Crystals of space group P2/m: volume per atom, net spin moment per atom and formation energy

The table below gives calculated values of the volume per atom, net spin moment per atom and formation energy for 12 crystals of space group P2/m. All calculations used PBEsol as implemented in the unnamed code.

<table>
<tr><th>crystal</th><th>volume per atom (Å³)</th><th>net moment per atom (μB)</th><th>formation energy (eV/atom)</th></tr>
<tr><td>Fe3Co2Ni7</td><td>10.58</td><td>1.300</td><td>-0.07</td></tr>
<tr><td>PrSmO3</td><td>14.24</td><td>1.400</td><td>-3.32</td></tr>
<tr><td>MnFe4Pt5</td><td>13.57</td><td>1.671</td><td>-0.20</td></tr>
<tr><td>VNiI2F</td><td>21.11</td><td>0.000</td><td>-0.68</td></tr>
<tr><td>Cr3FeAs4</td><td>14.86</td><td>0.996</td><td>-0.14</td></tr>
<tr><td>Co3Cu5</td><td>10.98</td><td>0.579</td><td>0.14</td></tr>
<tr><td>MnCoSb4</td><td>20.20</td><td>0.308</td><td>-0.11</td></tr>
<tr><td>Co2Cu</td><td>10.72</td><td>1.084</td><td>0.14</td></tr>
<tr><td>VCuHI2</td><td>20.53</td><td>0.000</td><td>0.05</td></tr>
<tr><td>MnCr3As4</td><td>15.18</td><td>1.155</td><td>-0.17</td></tr>
<tr><td>LiVI2F</td><td>23.44</td><td>0.000</td><td>-1.30</td></tr>
<tr><td>CrMoSb4</td><td>22.47</td><td>0.000</td><td>0.14</td></tr>
</table>

Averaged over the 3 crystals that contain vanadium, the net spin moment per atom is 0.000 μB. The remaining ones average 0.944 μB. With few exceptions, the volume per atom is smaller where the net spin moment per atom is larger. For PrSmO3 and Co2Cu, the trend does not hold: the net spin moment per atom is 1.400 μB for PrSmO3 and 1.084 μB for Co2Cu, whereas the volume per atom is 14.24 Å³ and 10.72 Å³, respectively, so the volume per atom of PrSmO3 is larger.